**Calculated formation energies for crystals of space group Pm that contain carbon**

This table holds calculated formation energies for 15 crystals of space group Pm that contain carbon. The method is PBEsol, and the program is VASP. Mean atomic mass comes straight from the formula, not from the calculations. Calculations of this kind do not show whether all of these crystals can be made, and some of them exist only on paper.

| crystal | formation energy (eV/atom) | mean atomic mass (u) |
|---|---|---|
| Sn3C | 0.516 | 92 |
| ZrSiC2 | −0.263 | 36 |
| NbCrB7C | −0.086 | 23 |
| ScNi6Te2C2 | −0.064 | 61 |
| HfSi5Ge3C3 | 0.205 | 48 |
| Si2Ge9C5 | 0.609 | 48 |
| TiMoCN | −0.880 | 42 |
| Si3Ge8Sn6C3 | 0.427 | 71 |
| Ta2NbPC2 | −0.247 | 85 |
| Si5Ge8Sn6C | 0.203 | 72 |
| Si3C3N8 | −0.265 | 17 |
| Si5SnPbC5 | 0.209 | 44 |
| Fe2Co2BC | −0.026 | 42 |
| In3Tl5C6 | 1.344 | 103 |
| Ga5Tl3C6 | 1.030 | 74 |

The formation energy ranges from −0.880 eV/atom for TiMoCN up to 1.344 eV/atom for In3Tl5C6. Crystals with a higher formation energy mostly have a higher mean atomic mass too. Si5SnPbC5 and Ta2NbPC2 go against this. Si5SnPbC5 has the higher formation energy, 0.209 eV/atom to −0.247 eV/atom, while its mean atomic mass of 44 u is lower than the 85 u of Ta2NbPC2.